**Table of crystals of space group P-3m1 that contain phosphorus with Young's modulus, band gap and bulk modulus**

Below are 6 crystals of space group P-3m1 that contain phosphorus. The columns give their Young's modulus, band gap and bulk modulus. These values come from PBEsol calculations in GPAW 26.7.0.

| crystal | Young's modulus (GPa) | band gap (eV) | bulk modulus (GPa) |
|---|---|---|---|
| BaSnP2O8 | 102 | 3.44 | 76.84 |
| CaCd2P2 | 95 | 0.88 | 64.20 |
| BaPb2P2 | 40 | 0.00 | 32.53 |
| Mg3P2 | 79 | 1.11 | 64.24 |
| SnP | 47 | 0.00 | 50.23 |
| CaMg2P2 | 105 | 1.27 | 60.27 |

Crystals with a higher Young's modulus mostly have a larger band gap as well. This is a tendency, not a strict rule. An exception: CaCd2P2 has a Young's modulus of 95 GPa, above the 79 GPa of Mg3P2. Its band gap, 0.88 eV, is smaller than the 1.11 eV of Mg3P2.

Measured band gaps are usually larger than those from PBEsol.